### Maximum gap near the Fermi level and maximum atomic spin moment in a set of point defects in crystals that contain hafnium

Below are 8 point defects in crystals that contain hafnium. Their maximum gap near the Fermi level and maximum atomic spin moment come from HSEsol calculations carried out in the unnamed plane-wave code. The structures used here had first been relaxed with PBEsol.

| crystal | crystal structure | defect | max. gap near the Fermi level (eV) | max. spin moment of an atom (μB) |
|---|---|---|---|---|
| ZrHf2TiO8 | P-42m | La-doped, cell of 48 atoms | 4.774 | 0.068 |
| Sr2HfTiO6 | I4/m | Sr vacancy, cell of 39 atoms | 3.936 | 0.126 |
| ThHfSi2O8 | I-4m2 | F-doped, cell of 36 atoms | 5.007 | 0.237 |
| HfO2 | Pca2_1 | Cu-doped, cell of 24 atoms | 3.979 | 0.424 |
| Zr3HfO8 | I-42m | Nb-doped, cell of 24 atoms | 3.251 | 0.475 |
| ZrHfTiGeO8 | I-4 | Nb-doped, cell of 48 atoms | 2.883 | 0.552 |
| HfTiO4 | C2/m | H interstitial, cell of 37 atoms | 3.677 | 0.603 |
| Sr2ZrHfO6 | I4/m | N-doped, cell of 40 atoms | 3.851 | 0.638 |

Comparing any two crystals, the one with the larger maximum gap near the Fermi level usually has the smaller maximum atomic spin moment. N-doped Sr2ZrHfO6 and Nb-doped Zr3HfO8 go against this tendency: N-doped Sr2ZrHfO6 has the larger maximum gap near the Fermi level (3.851 eV against 3.251 eV), yet its maximum atomic spin moment, 0.638 μB, is larger than that of Nb-doped Zr3HfO8, 0.475 μB. Among these crystals, Nb-doped ZrHfTiGeO8 has the smallest maximum gap near the Fermi level, 2.883 eV, while that of F-doped ThHfSi2O8 is largest, 5.007 eV.